### Computed surface energy and mean nearest-neighbour distance for a set of films with (010) faces that contain phosphorus

Calculated values of the surface energy and mean nearest-neighbour distance are presented for 10 films with (010) faces that contain phosphorus. The calculations were carried out with UPET at the PET-MAD-S 1.6+D3(BJ) level.

```
crystal          crystal structure    film  surface energy (J/m²)  mean nearest-neighbour distance (Å)
AlIn2As2P(010)                  Cm   6.2 Å                  0.882                                2.450
Al2GaAs2P(010)                Imm2  12.0 Å                  1.030                                2.385
AlGa5P6(010)                    Cm   5.8 Å                  1.080                                2.323
Sr3P4(010)                    Fdd2   4.3 Å                  0.732                                2.582
CoP2(010)                   P2_1/c   5.5 Å                  1.976                                2.157
AlGa3P2N2(010)                  Cm   8.8 Å                  1.084                                2.004
Ga3AsP2(010)                  Imm2  17.5 Å                  1.030                                2.354
In3AsP2(010)                  Imm2  19.2 Å                  0.857                                2.548
Al2In2As3P(010)                 Cm  10.3 Å                  0.853                                2.442
Al5SbAs3P(010)                Imm2   4.1 Å                  0.768                                2.392
```

CoP2(010) shows the highest surface energy of the set (1.976 J/m²). At the other end lies Sr3P4(010), with 0.732 J/m². On the whole, the data show an inverse tendency, with a lower surface energy mostly found alongside a larger mean nearest-neighbour distance. AlIn2As2P(010) and Al5SbAs3P(010) run counter to this tendency. The mean nearest-neighbour distance of AlIn2As2P(010) (2.450 Å) exceeds that of Al5SbAs3P(010) (2.392 Å), whereas the surface energy of AlIn2As2P(010) (0.882 J/m²) is higher than that of Al5SbAs3P(010) (0.768 J/m²). The mean surface energy is 0.903 J/m² for the 6 crystals that contain arsenic and 1.218 J/m² for all others.